### Table of density and mean nearest-neighbour distance for crystals of three elements

I calculated the density and mean nearest-neighbour distance of 15 crystals of three elements with r2SCAN, using VASP, and put the results in the table below. The average atomic mass is fixed by the formula, so it doesn't depend on the calculations.

```
crystal                    mean atomic mass (u)  density (g/cm³)  mean nearest-neighbour distance (Å)
Si3GeO8 (P-4m2)                           23.74              2.2                                1.612
MgZnS2 (R-3m)                             38.45              2.8                                2.238
Al3InP4 (Pm)                              39.96              3.1                                2.384
TiSeS (C2)                                52.97              3.2                                2.321
Al3Sb2P (Cm)                              59.24              3.8                                2.500
Al3Ga2As5 (I-4m2)                         59.50              4.3                                2.456
KNbO3 (P4mm)                              36.00              4.6                                2.094
ZnBeSe2 (I-42d)                           58.08              4.9                                2.298
NaSbO3 (P4/mbm)                           38.55              5.6                                2.063
CsSbO3 (cubic perovskite)                 60.53              7.1                                2.239
VWGe4 (Pmc2_1)                            87.55              9.4                                2.570
In5AgAu4 (Pm)                            146.98             11.2                                2.794
Hf4CN3 (I4/mmm)                           96.00             13.6                                2.254
InAu3Pd (P3m1)                           162.43             13.6                                2.700
HfTa5C6 (P-3m1)                           96.28             14.1                                2.239
```

HfTa5C6 has the highest density in the table at 14.1 g/cm³, and Si3GeO8 has the lowest density at 2.2 g/cm³. The density and the mean atomic mass follow each other fairly well: a higher density mostly means a higher mean atomic mass, with some exceptions. One case that doesn't fit is NaSbO3 compared with Al3Sb2P. The density of NaSbO3 is 5.6 g/cm³ and that of Al3Sb2P is 3.8 g/cm³, but the mean atomic mass of NaSbO3 (38.55 u) is lower than the 59.24 u of Al3Sb2P. The density of Al3Sb2P is lower than that of NaSbO3 despite its heavier atoms, simply because the volume per atom of Al3Sb2P is 26.162 Å³, against 11.504 Å³ for NaSbO3. I get a mean density of 3.7 g/cm³ for the 3 crystals that contain aluminium and 7.7 g/cm³ for all others.